# Crystals that contain gallium: calculated band gaps

Listed below are 6 crystals that contain gallium together with their band gaps, as calculated with RPBE using SIESTA 5.4.2. Structural relaxation preceded these calculations and was performed with LDA. The mean atomic mass requires no calculation, since it is determined by the formula alone.

```
crystal,mean atomic mass (u),band gap (eV)
ZnGaNiBi (P3m1),100.7,0.000
GaInSbAs (R3m),95.3,0.000
Al2Ga2InAs5 (Imm2),68.3,1.181
ScAlGaInO6 (R3),35.2,3.575
AlGaO3 (C2/m),28.9,3.512
ScAl2GaO6 (R3),26.5,4.894
```

A crystal with a higher mean atomic mass usually has a smaller band gap, with some exceptions. ScAlGaInO6 and AlGaO3 run against this tendency. ScAlGaInO6 has the higher mean atomic mass of the two (35.2 u and 28.9 u), while its band gap is larger (3.575 eV and 3.512 eV). Splitting the table by whether the crystals contain oxygen gives a mean band gap of 3.994 eV for those 3 and 0.394 eV for the rest.